Table contents: density of states near the Fermi level, mean nearest-neighbour distance and density of 10 crystals of three elements, from HISS calculations performed with the unnamed code. Unlike the other columns, the mean atomic mass follows from the chemical formula rather than from calculation.

| crystal | structure | DOS within 0.2 eV of the Fermi level (states/eV per atom) | mean nearest-neighbour distance (Å) | mean atomic mass (u) | density (g/cm³) |
|---|---|---|---|---|---|
| Y3Sb2S | P-3m1 | 0.2 | 2.96 | 90 | 5.6 |
| Ti3NO2 | P-3m1 | 0.3 | 2.09 | 32 | 5.6 |
| TiAlPt2 | P4/mmm | 0.3 | 2.65 | 116 | 13.3 |
| Nb5C2N3 | P-6m2 | 0.3 | 2.21 | 53 | 8.1 |
| Ti5C2N3 | P-6m2 | 0.3 | 2.14 | 31 | 5.1 |
| TaNbSi | Fmmm | 0.4 | 2.59 | 101 | 10.5 |
| Mg2Sc6C | Fm-3m | 0.4 | 2.47 | 37 | 2.8 |
| Nb2Co3Mo | R-3m | 0.5 | 2.51 | 76 | 9.5 |
| Re2SiGe | P2_1 | 0.5 | 2.40 | 118 | 14.2 |
| Nb2Cr3Mo | R-3m | 0.5 | 2.60 | 73 | 8.5 |

The density ranges from 2.8 g/cm³ for Mg2Sc6C to 14.2 g/cm³ for Re2SiGe. The data show a general trend of density rising with mean atomic mass.

Y3Sb2S deviates from this trend: its mean atomic mass (90 u) exceeds that of Nb2Cr3Mo (73 u), yet its density (5.6 g/cm³) is lower than that of Nb2Cr3Mo (8.5 g/cm³). Y3Sb2S is the less dense of the two even though its atoms are heavier. The reason is volume: its volume per atom is 26.59 Å³, compared with 14.29 Å³ for Nb2Cr3Mo, and density equals mean atomic mass divided by volume per atom. Mean density: 5.3 g/cm³ for the 3 crystals that contain carbon, 9.6 g/cm³ for the rest.